For 17 germanium-doped crystals that contain aluminium, the change in volume per atom, distance to the site's neighbours and substitution energy listed here were obtained from calculations with SevenNet-0, carried out in SevenNet 0.13.0.

| crystal | crystal structure | defect | change in volume (%) | mean distance to neighbours (Å) | substitution energy (eV) |
|---|---|---|---|---|---|
| Al2PbO4 | Ama2 | Ge-doped, cell of 42 atoms | 0.67 | 1.77 | 3.8 |
| AlCuSi2O6 | C2/c | Ge-doped, cell of 40 atoms | 0.15 | 1.79 | 4.7 |
| Al3B5N8 | Cm | Ge-doped, cell of 32 atoms | 0.25 | 1.82 | 2.7 |
| LaAlO3 | R-3c | Ge-doped, cell of 40 atoms | 0.85 | 1.91 | 4.7 |
| Al2O3 | R-3c | Ge-doped, cell of 40 atoms | 1.43 | 1.98 | 5.2 |
| Al2SiO5 | Pnnm | Ge-doped, cell of 32 atoms | 2.01 | 2.03 | 5.4 |
| Al3CoAg2 | P3m1 | Ge-doped, cell of 24 atoms | 0.71 | 2.38 | 0.2 |
| AlGa2P3 | P3m1 | Ge-doped, cell of 24 atoms | 0.09 | 2.42 | 0.8 |
| Al4SbP3 | Cm | Ge-doped, cell of 32 atoms | 0.78 | 2.45 | 1.3 |
| AlInS3 | R32 | Ge-doped, cell of 30 atoms | 1.26 | 2.55 | 2.1 |
| SrAl2GaAs | P3m1 | Ge-doped, cell of 30 atoms | -0.41 | 2.58 | -0.3 |
| AlBSb2 | P-4m2 | Ge-doped, cell of 32 atoms | 3.08 | 2.72 | -0.7 |
| InAlSb2 | R3m | Ge-doped, −1% biaxial strain in the (0001) plane, cell of 28 atoms | -0.50 | 2.74 | 0.4 |
| Al2Ru | P4/mmm | Ge-doped, cell of 24 atoms | 0.09 | 2.82 | 0.2 |
| TiAl2 | I4_1/amd | Ge-doped, cell of 24 atoms | -0.20 | 2.85 | -0.2 |
| Al | fcc | Ge-doped, cell of 36 atoms | 0.49 | 2.88 | 0.2 |
| Sc2Al | P6_3/mmc | Ge-doped, cell of 36 atoms | 0.05 | 3.10 | -1.0 |

Of the crystals in the table, Ge-doped Sc2Al has the largest distance to the site's neighbours, at 3.10 Å, and Ge-doped Al2PbO4 the smallest, at 1.77 Å. As a rule, the distance to the site's neighbours and the substitution energy move in opposite directions in this table, although individual crystals may depart from this. An exception is found in Ge-doped Al2SiO5 and Ge-doped Al2PbO4. The distance to the site's neighbours of Ge-doped Al2SiO5 is larger (2.03 Å against 1.77 Å), but its substitution energy, at 5.4 eV, is higher than that of Ge-doped Al2PbO4, at 3.8 eV. The 5 crystals that contain oxygen have a mean distance to the site's neighbours of 1.90 Å, while the remaining crystals have a mean of 2.61 Å.